## A look at the net spin moments per atom of crystals that contain silicon

I ran HSE06 calculations in VASP for 13 crystals that contain silicon, and the table collects the resulting net spin moments per atom. All structures were first relaxed with PBEsol, and the calculations start from those. No calculation lies behind the mean atomic mass. The formula fixes it.

```
crystal           structure  net moment per atom (μB)  mean atomic mass (u)
MnSi                  P2_13                      0.50                    42
FeSi            zinc blende                      1.22                    42
FeSi              rock salt                      1.37                    42
FeSi               P6_3/mmc                      1.13                    42
CoCu2SiS4             I-42m                      0.00                    43
CoSi              CsCl type                      0.48                    44
CoNiSi         half-Heusler                      0.75                    49
CoRuSi         half-Heusler                      0.99                    63
NdSiO                  R-3m                      0.00                    63
GdSiO                  R-3m                      0.00                    67
MnCdCu4Si2Se8            Pm                      0.31                    69
EuSi2                P4_132                      2.33                    69
Fe2Ni2Pt5Si          P4/mmm                      1.04                   123
```

On average, the net spin moment per atom is 1.19 μB for the 4 crystals that contain iron and 0.60 μB for the rest. There is no obvious pattern connecting the net spin moment per atom with the mean atomic mass in this set.